This section collects the surface energy and ionisation energy of 10 films with (11-20) faces. Every value was obtained from PBEsol calculations carried out in VASP 6.6.1.

| crystal | crystal structure | film | surface energy (J/m²) | ionisation energy (eV) |
|---|---|---|---|---|
| Li4NCl(11-20) | R-3m | 7.2 Å | 0.578 | 3.499 |
| AmRbO2F2(11-20) | R-3m | 6.3 Å | 0.427 | 3.607 |
| VAlC2(11-20) | R3m | 4.9 Å | 2.261 | 4.062 |
| CsInO2(11-20) | P6_3/mmc | 6.8 Å | 0.411 | 4.196 |
| GaInSbN(11-20) | P3m1 | 7.8 Å | 0.222 | 4.562 |
| CaCd2As2(11-20) | P-3m1 | 4.4 Å | 0.661 | 4.725 |
| In5Sb3AsP(11-20) | R3m | 8.9 Å | 0.427 | 4.753 |
| GaInSbP(11-20) | R3m | 6.4 Å | 0.625 | 4.899 |
| MgZn2O3(11-20) | P3m1 | 6.5 Å | 1.166 | 5.734 |
| MgZnTe2(11-20) | P3m1 | 4.4 Å | 0.276 | 5.839 |

Comparing the surface energy with the ionisation energy across the table reveals no clear trend.